Comparing crystals of space group R-3m by shear modulus, elastic constant C12 and volume per atom

The table below lists the shear modulus, elastic constant C12 and volume per atom of 11 crystals of space group R-3m. All values were calculated with PET-MAD-S 1.6 in UPET.

```
crystal    shear modulus (GPa)  C12 (GPa)  volume per atom (Å³)
Pd3Pb2As                  14.6         83                  19.4
Mg4Al3In                  27.9         33                  19.8
LiYS2                     32.0         30                  20.4
V2GaC                    103.4         48                  11.9
NaYS2                     34.1         27                  22.7
NaTlF4                    24.3         61                  13.4
KYS2                      31.4         24                  25.9
AlPd3Pb2                  22.3         79                  18.9
GaIn4N5                   89.9        158                  12.0
GaInSb2                   22.9         32                  25.8
Cs2Rb2PBr                  3.8          8                  49.1
```

Of the crystals in the table, GaIn4N5 has the highest elastic constant C12, at 158 GPa, and Cs2Rb2PBr has the lowest, at 8 GPa. As a general tendency, the elastic constant C12 and the volume per atom move in opposite directions: crystals whose elastic constant C12 is higher usually have a smaller volume per atom. One exception is Pd3Pb2As compared with V2GaC: its elastic constant C12 is higher, 83 GPa against 48 GPa, but its volume per atom of 19.4 Å³ is larger than the 11.9 Å³ of V2GaC. Among the crystals, 3 contain gallium. Their mean elastic constant C12 is 79 GPa, compared with 43 GPa for the remaining ones.